The table below lists the formation energy and band gap of 11 crystals of space group C2 that contain silicon, calculated with PBE in Quantum ESPRESSO. The mean atomic mass is derived from the formula alone and does not come from the calculations.

| crystal | formation energy (eV/atom) | mean atomic mass (u) | band gap (eV) |
|---|---|---|---|
| Si2Ge3Sn6Pb | 0.11 | 99 | 0.0 |
| Ta2NbSi3Ge3 | -0.36 | 84 | 0.0 |
| HfTiSi3Ge | -0.47 | 64 | 0.0 |
| Sc5Zr3Si8 | -0.87 | 45 | 0.0 |
| SiGe2PbO8 | -1.63 | 42 | 1.7 |
| Si3Se2O4 | -1.85 | 34 | 2.5 |
| HfSiSn2O8 | -2.14 | 48 | 3.3 |
| MgSi2SnO7 | -2.43 | 28 | 3.3 |
| HfSi3O8 | -2.91 | 33 | 5.1 |
| LaScSi2O7 | -3.15 | 32 | 4.6 |
| LuYSi2O7 | -3.24 | 39 | 4.9 |

The highest formation energy in the table belongs to Si2Ge3Sn6Pb, at 0.11 eV/atom. The lowest belongs to LuYSi2O7, at -3.24 eV/atom. There is a general tendency for the formation energy to be lower in crystals whose band gap is larger. HfSi3O8 and LaScSi2O7 run against this tendency. HfSi3O8 has the larger band gap of the two (5.1 eV against 4.6 eV), yet its formation energy is higher (-2.91 eV/atom against -3.15 eV/atom). Taking the 7 crystals that contain oxygen as a group gives a mean formation energy of -2.48 eV/atom, compared with -0.40 eV/atom for the rest of the table.